# Calculated longitudinal speed of sound and shear modulus of crystals of space group R-3m

Below are 19 crystals of space group R-3m. Their longitudinal speed of sound and shear modulus were calculated using PET-MAD-S 1.6 as implemented in UPET. The mean atomic mass follows from the formula alone and needs no calculation.

```
crystal      longitudinal speed of sound (km/s)  shear modulus (GPa)  mean atomic mass (u)
TiSiN2                                   10.385                214.0                    26
Ta2VB6                                    7.243                219.9                    53
ZrHfTi2N4                                 7.186                143.7                    53
TaSiC2                                    6.686                133.1                    58
Y4GaN5                                    6.676                 84.0                    50
RuMoN2                                    6.631                101.3                    56
ZnCdC2N4                                  5.704                 30.0                    32
CaP2C                                     4.859                  6.1                    29
RbYS2                                     4.707                 27.8                    60
Ge2SeS                                    4.573                 35.8                    64
ZnPbS2                                    3.964                 22.5                    84
Zn6Sb3As                                  3.604                 15.4                    83
InSb                                      3.496                 26.2                   118
Sn2Pb3Se3S2                               3.461                 24.6                   116
Pb2NCl                                    3.058                 14.9                   116
Ba4CdHgSn2                                2.920                 17.2                   137
K4CdSb2                                   2.697                  5.2                    73
AuSn                                      2.679                 11.3                   158
Hg2AsI                                    2.359                  5.6                   151
```

The highest shear modulus belongs to Ta2VB6 (219.9 GPa), the lowest shear modulus to K4CdSb2 (5.2 GPa). The shear modulus generally follows the longitudinal speed of sound: where one is higher, the other is usually higher. The tendency does not hold for CaP2C against Sn2Pb3Se3S2: the longitudinal speed of sound is higher for CaP2C (4.859 km/s against 3.461 km/s), whereas its shear modulus is lower (6.1 GPa against 24.6 GPa).